## Iron-doped crystals compared by distance to the site's neighbours and change in volume per atom

The table covers 7 iron-doped crystals. For each one it lists the distance to the site's neighbours and change in volume per atom, as calculated in MACE with MACE-MPA-0.

```
crystal      crystal structure                                                               defect  mean distance to neighbours (Å)  change in volume (%)
Al4Cu                   I4/mmm                                           Fe-doped, cell of 25 atoms                           2.6289                −1.451
Ti3MoSi4                  Pmmm  Fe-doped, −1.5% biaxial strain in the (010) plane, cell of 32 atoms                           2.6793                −0.964
MgZn6Te2Se5                R3m                                           Fe-doped, cell of 42 atoms                           2.5846                −0.432
Zn4SeS3                  P-43m                                           Fe-doped, cell of 32 atoms                           2.3620                −0.285
CuAsS                     Pnma                                           Fe-doped, cell of 24 atoms                           2.3301                 0.140
MgO                  rock salt                                           Fe-doped, cell of 54 atoms                           2.1642                 0.456
SiO2                     I-42d                                           Fe-doped, cell of 24 atoms                           1.8556                 6.067
```

- The largest change in volume per atom in the table belongs to Fe-doped SiO2, at 6.067 %, and the smallest to Fe-doped Al4Cu, at −1.451 %.
- A larger distance to the site's neighbours usually goes with a smaller change in volume per atom in this table. This is a tendency, and it has exceptions.
- The tendency does not hold everywhere. Take Fe-doped Ti3MoSi4 and Fe-doped Al4Cu: Fe-doped Ti3MoSi4 has the larger distance to the site's neighbours, 2.6793 Å against 2.6289 Å, but its change in volume per atom of −0.964 % is larger than the −1.451 % of Fe-doped Al4Cu.